Computed longitudinal speed of sound, elastic constant C33, elastic constant C13 and elastic constant C12 of crystals of space group I-42d

The table lists 10 crystals of space group I-42d. For each, the longitudinal speed of sound, elastic constant C33, elastic constant C13 and elastic constant C12 come from PET-MAD-S 1.6 calculations run in UPET 0.3.1.

```
crystal  longitudinal speed of sound (km/s)  C33 (GPa)  C13 (GPa)  C12 (GPa)
NaBO2                                   9.4      192.2        109         75
BSi2As                                  7.6      182.4         71         66
CdSnP2                                  4.5       80.4         51         51
YCuS2                                   4.5       95.0         63         63
In2AsP                                  4.3       82.6         49         49
ScAgS2                                  4.2       64.1         54         52
CdSnAs2                                 3.9       70.3         45         45
CdSnSb2                                 3.5       57.2         34         35
NaAlTe2                                 3.0       20.3         22         21
CdSnBi2                                 2.8       50.4         32         32
```

In most cases, the crystal with the higher elastic constant C33 also has the higher longitudinal speed of sound. Not every pair follows the tendency. In2AsP has a higher elastic constant C33 than CdSnP2 (82.6 GPa against 80.4 GPa), yet its longitudinal speed of sound of 4.3 km/s is lower than the 4.5 km/s of CdSnP2.